Table of density and Young's modulus for crystals that contain fluorine

The values in this table are calculated density and Young's modulus for 8 crystals that contain fluorine, obtained with PET-MAD-S 1.6 as implemented in UPET. Calculations of this kind do not show whether all of these crystals can be made. Some exist only on paper.

```json
[
  {"crystal": "AgGeF6", "structure": "P-1", "density (g/cm³)": 4.671, "Young's modulus (GPa)": 40.8},
  {"crystal": "Cd2SnF6", "structure": "Cmcm", "density (g/cm³)": 6.027, "Young's modulus (GPa)": 75.1},
  {"crystal": "CaHgF4", "structure": "P4/nmm", "density (g/cm³)": 6.312, "Young's modulus (GPa)": 82.4},
  {"crystal": "Cs2NaBiF6", "structure": "P4/mmm", "density (g/cm³)": 5.152, "Young's modulus (GPa)": 54.1},
  {"crystal": "Ba4P2ClF", "structure": "C2/m", "density (g/cm³)": 4.206, "Young's modulus (GPa)": 38.8},
  {"crystal": "K9Te3HF2", "structure": "P-3m1", "density (g/cm³)": 2.945, "Young's modulus (GPa)": 34.3},
  {"crystal": "K2ClF", "structure": "P4/mmm", "density (g/cm³)": 2.111, "Young's modulus (GPa)": 34.1},
  {"crystal": "NaF", "structure": "zinc blende", "density (g/cm³)": 2.134, "Young's modulus (GPa)": 18.6}
]
```

A higher density is, as a rule, accompanied by a higher Young's modulus. The tendency does not hold for NaF and K2ClF. Although the density of NaF, 2.134 g/cm³, is higher than that of K2ClF, 2.111 g/cm³, its Young's modulus of 18.6 GPa is lower than the 34.1 GPa of K2ClF. The Young's modulus is highest for CaHgF4 (82.4 GPa) and lowest for NaF (18.6 GPa).